## Density of states near the Fermi level and Young's modulus of crystals of space group Fd-3m

What follows is a table of 6 crystals of space group Fd-3m together with their density of states near the Fermi level and Young's modulus, each value calculated with PBEsol in Quantum ESPRESSO.

| crystal | DOS within 0.2 eV of the Fermi level (states/eV per atom) | Young's modulus (GPa) |
|---|---|---|
| LiAl | 0.17 | 86 |
| LiGa | 0.18 | 79 |
| LiZn | 0.30 | 77 |
| TaW | 0.70 | 237 |
| Nb | 0.99 | 135 |
| Co | 1.18 | 243 |

In general, a higher Young's modulus goes along with a higher density of states near the Fermi level in these crystals, with some exceptions. Not every pair fits the tendency. The Young's modulus of LiAl (86 GPa) is higher than that of LiZn (77 GPa), but the density of states near the Fermi level of LiAl, 0.17 states/eV per atom, is lower than the 0.30 states/eV per atom found for LiZn. Looking at the density of states near the Fermi level column, Co stands at the top with 1.18 states/eV per atom, whereas LiAl, at 0.17 states/eV per atom, has the lowest density of states near the Fermi level of the table. A mean density of states near the Fermi level of 0.22 states/eV per atom is found for the 3 crystals that contain lithium, and one of 0.96 states/eV per atom for the remaining crystals.